The following table holds calculated values. It gives the mean nearest-neighbour distance and density for 13 crystals of space group P2/m. The calculations used PET-OMat-S in UPET. The formula of each crystal gives its mean atomic mass. No calculation is involved in that value.

| crystal | mean atomic mass (u) | mean nearest-neighbour distance (Å) | density (g/cm³) |
|---|---|---|---|
| CsRbCdSnI6 | 121.09 | 3.2268 | 4.4 |
| NiIr2RuSi8 | 64.07 | 2.4036 | 7.1 |
| CuAuPd | 122.31 | 2.6341 | 13.4 |
| LaAlAu3Si | 130.81 | 2.7757 | 10.9 |
| IrRu2WO8 | 58.85 | 1.9699 | 8.8 |
| Fe9CoPt2 | 79.31 | 2.5001 | 10.4 |
| Hf2TiC3 | 73.48 | 2.2549 | 10.3 |
| SnPb5Se6 | 135.71 | 3.0809 | 7.6 |
| TaNbN2 | 75.47 | 2.1530 | 11.4 |
| TiSi3O8 | 21.68 | 1.8106 | 4.1 |
| TiTaRu2Si4 | 67.91 | 2.4941 | 7.7 |
| Sn4Te2SeS | 105.13 | 3.0348 | 5.9 |
| Co5Pt | 81.62 | 2.4882 | 11.5 |

As a rule, a higher mean atomic mass goes with a larger mean nearest-neighbour distance in this table. CuAuPd and Sn4Te2SeS go against this tendency. The mean atomic mass of CuAuPd is higher, at 122.31 u against 105.13 u. Yet its mean nearest-neighbour distance is smaller, at 2.6341 Å against 3.0348 Å. Likewise, LaAlAu3Si has a higher mean atomic mass than CsRbCdSnI6, with 130.81 u against 121.09 u. Despite this, the mean nearest-neighbour distance of LaAlAu3Si is smaller than that of CsRbCdSnI6, with 2.7757 Å against 3.2268 Å. No crystal in the table has a mean nearest-neighbour distance above that of CsRbCdSnI6, which is 3.2268 Å. None has a mean nearest-neighbour distance below that of TiSi3O8, which is 1.8106 Å.

Whether each of these crystals can be made is not shown by these calculations. Some have so far existed only on paper.